For 14 crystals that contain tin, the transverse speed of sound and shear modulus were calculated with SevenNet-l3i5 in SevenNet and collected in the table below. The column of mean atomic masses was obtained from the formulas, not from the calculations.

| crystal | transverse speed of sound (km/s) | shear modulus (GPa) | mean atomic mass (u) |
|---|---|---|---|
| Zr2GeSnO8 (Immm) | 3.91 | 87 | 41.81 |
| Si9Sn (I-4m2) | 3.78 | 40 | 37.15 |
| Mg4HfSnO8 (P2/m) | 3.62 | 70 | 37.32 |
| CdSi2SnO6 (C2/c) | 2.78 | 37 | 38.33 |
| Mg2SnS3 (Immm) | 2.76 | 28 | 43.92 |
| Ba2Ti4SnPbO12 (Amm2) | 2.57 | 37 | 49.20 |
| Hf2Sn3O10 (R-3m) | 2.55 | 56 | 58.21 |
| Mg2ZnSnO4 (Cmmm) | 2.53 | 34 | 37.09 |
| BaTiSnPbO6 (Aem2) | 2.21 | 32 | 60.71 |
| Co2NiSn2S2 (C2/m) | 2.03 | 29 | 68.30 |
| Ni3AuSn2 (P6/mmm) | 1.93 | 37 | 101.74 |
| SnSb2O6 (R3) | 1.67 | 15 | 50.91 |
| CoCuAu2Sn4 (P2/m) | 1.43 | 20 | 123.91 |
| Fe2Sn3Pb (Fmm2) | 1.42 | 19 | 112.50 |

The crystals with the higher shear modulus generally also had the higher transverse speed of sound. An exception was Ni3AuSn2: its shear modulus of 37 GPa was higher than the 28 GPa of Mg2SnS3, yet its transverse speed of sound, 1.93 km/s, was lower than that of Mg2SnS3, 2.76 km/s. Zr2GeSnO8 showed the highest shear modulus in the table (87 GPa), while the lowest shear modulus, 15 GPa, was found for SnSb2O6.